# A table of crystals of three elements with their density and maximum atomic spin moment

For this exercise, the density and maximum atomic spin moment of 15 crystals of three elements were calculated with PBEsol, using VASP, and collected in the table below.

| crystal | structure | density (g/cm³) | max. spin moment of an atom (μB) |
|---|---|---|---|
| TiMnSi2 | P2_1 | 5.128 | 0.584 |
| Al2CoCu2 | R3m | 6.392 | 0.911 |
| ZrVS4 | Pc | 4.276 | 1.098 |
| CoNi2Pt | Pmmm | 13.168 | 1.789 |
| Co3Rh3Ru2 | P3m1 | 11.402 | 1.806 |
| Li2VSe2 | I222 | 3.650 | 1.983 |
| Ti2CrN3 | Immm | 5.827 | 2.013 |
| KRuF6 | R-3m | 3.484 | 2.067 |
| Mn3FeIr12 | Im-3m | 19.517 | 2.475 |
| TiVO3 | cubic perovskite | 4.467 | 2.713 |
| Cr3PO7 | R3m | 4.003 | 2.845 |
| MnNi2Pd | I-4m2 | 9.586 | 3.315 |
| BaFe2O4 | P6_322 | 4.812 | 3.347 |
| CrGe2Se3 | Immm | 5.937 | 3.567 |
| LaMnO3 | R-3 | 6.930 | 3.938 |

Comparing the columns for density and maximum atomic spin moment revealed no clear tendency in either direction. We split the table into the 4 crystals that contain manganese and the others. The mean density was 10.290 g/cm³ for the first group and 6.129 g/cm³ for the second. A useful comparison was that of Ti2CrN3 with CrGe2Se3. Their densities of 5.827 g/cm³ and 5.937 g/cm³ were almost equal, while their maximum atomic spin moments of 2.013 μB and 3.567 μB were not.